For this part of the report we calculated the volume per atom and density of 14 crystals of space group P4/nmm using PBE in VASP, and the results are collected in the table.

```
crystal     volume per atom (Å³)  density (g/cm³)
CsLiCl2                     29.5             2.97
In2Au                       24.2             9.76
Hf2Sb                       22.1            11.97
CoNiSn4                     20.4             8.06
CuBiTeO                     20.1             8.61
LaCuPO                      17.2             6.01
PtRh                        14.8            16.69
ZrWN                        14.6            10.98
MnCuAs                      14.5             7.38
BaSrScNbO6                  14.0             5.43
LiNiP                       13.5             3.96
AlRuN                       13.5             5.82
NiRh                        12.6            10.67
TiNbC2                      10.8             6.35
```

Knowing the density of a crystal in this table does not tell us much about its volume per atom. We use the relation that density equals mean atomic mass over volume per atom. If the mass is in u and the volume in Å³, the factor 1.6605 turns the result into g/cm³. Of all the crystals in the table, CsLiCl2 has the largest volume per atom (29.5 Å³) and TiNbC2 the smallest (10.8 Å³).